**Crystals that contain palladium compared by elastic constant C11, mean nearest-neighbour distance and elastic constant C13**

The table below lists the elastic constant C11, mean nearest-neighbour distance and elastic constant C13 of 10 crystals that contain palladium, as calculated with r2SCAN in the unnamed code.

```
crystal            C11 (GPa)  mean nearest-neighbour distance (Å)  C13 (GPa)
Pd3Mo (I4/mmm)         311.2                               2.7190        181
ThAl8Pd4 (I4/mmm)      264.0                               2.6660         72
In4CoPd (P4/mmm)       137.7                               2.6865         72
PdSiGe (I-4m2)         137.2                               2.6185         90
AuPdSnSb (P3m1)        132.6                               2.7701         70
InAuPd2 (P-3m1)        127.2                               2.7473        126
In4CuPd (P4/mmm)       121.9                               2.7391         57
Na2PdC2 (P-3m1)         50.1                               1.9485         17
K2PdC2 (P-3m1)          39.9                               2.1033         11
PdSnBr6 (R-3)            9.5                               2.6058         19
```

Among the crystals listed, Pd3Mo has the highest elastic constant C13, at 181 GPa, and K2PdC2 the lowest, at 11 GPa. The elastic constant C11 and the elastic constant C13 tend to increase together: where the elastic constant C11 is higher, the elastic constant C13 is mostly higher too. The tendency does not hold for ThAl8Pd4 and InAuPd2. With an elastic constant C11 of 264.0 GPa, ThAl8Pd4 exceeds InAuPd2 (127.2 GPa) in this respect, but its elastic constant C13 of 72 GPa is lower than that of InAuPd2, which is 126 GPa.